This screening covers 8 films that contain aluminium. For each crystal, the electron affinity and minimum direct gap were computed at the PBE level using VASP.

| crystal | crystal structure | film | electron affinity (eV) | minimum direct gap (eV) |
|---|---|---|---|---|
| AlN(0001) | – | 15 Å, Al at the surface | 2.0 | 3.27 |
| ScAlGaN3(010) | C2/c | 9.3 Å | 2.7 | 1.68 |
| AlCuO2(11-20) | P6_3/mmc | 5.8 Å | 3.3 | 1.53 |
| AlGa2SbPN(010) | – | 7 Å, Sb at the surface | 3.6 | 1.49 |
| Al4SiC2(11-20) | – | 7 Å, Si at the surface | 3.8 | 0.57 |
| AlSb(110) | zinc blende | 15.4 Å | 4.2 | 1.28 |
| Al2GaP3(010) | Cc | 17.5 Å | 4.4 | 1.63 |
| AlInSbP(11-20) | R3m | 6.4 Å | 4.8 | 0.20 |

In this table, the minimum direct gap mostly falls as the electron affinity rises. A few crystals may depart from this. An example against the trend is Al2GaP3(010). Its electron affinity of 4.4 eV exceeds the 3.6 eV of AlGa2SbPN(010). Its minimum direct gap of 1.63 eV is nonetheless larger than that of AlGa2SbPN(010), which is 1.49 eV.

Of all crystals listed, AlN(0001) has the largest minimum direct gap (3.27 eV). AlInSbP(11-20) has the smallest minimum direct gap (0.20 eV). The mean minimum direct gap is 2.15 eV for the 3 crystals that contain nitrogen. It is 1.04 eV for all other crystals listed.